This table gives calculated values of the lattice parameter a and refractive index for 6 crystals of space group R3c that contain oxygen. The calculations were carried out with r2SCAN+D3(BJ) in the unnamed plane-wave code. While the other quantities were calculated, the mean atomic mass is obtained simply from the formula.

\begin{tabular}{lrrr}
\hline
crystal & a (Å) & mean atomic mass (u) & long-wavelength refractive index \\
\hline
AlBiO3 & 5.35 & 57 & 2.34 \\
CdTiO3 & 5.34 & 42 & 2.40 \\
SrTiO3 & 5.51 & 37 & 2.35 \\
CaTiO3 & 5.41 & 27 & 2.30 \\
MgTiO3 & 5.05 & 24 & 2.17 \\
ScAlO3 & 5.06 & 24 & 1.98 \\
\hline
\end{tabular}

A higher mean atomic mass usually goes together with a higher refractive index in this table. A case that does not fit is that of AlBiO3 and CdTiO3. The mean atomic mass is 57 u for AlBiO3 and 42 u for CdTiO3, and the refractive index is 2.34 and 2.40, so the crystal with the higher mean atomic mass here has the lower refractive index. A clear trend appears in the series MgTiO3 2.17, CaTiO3 2.30, SrTiO3 2.35. Here a single element moves down its group, and the refractive index becomes larger each time.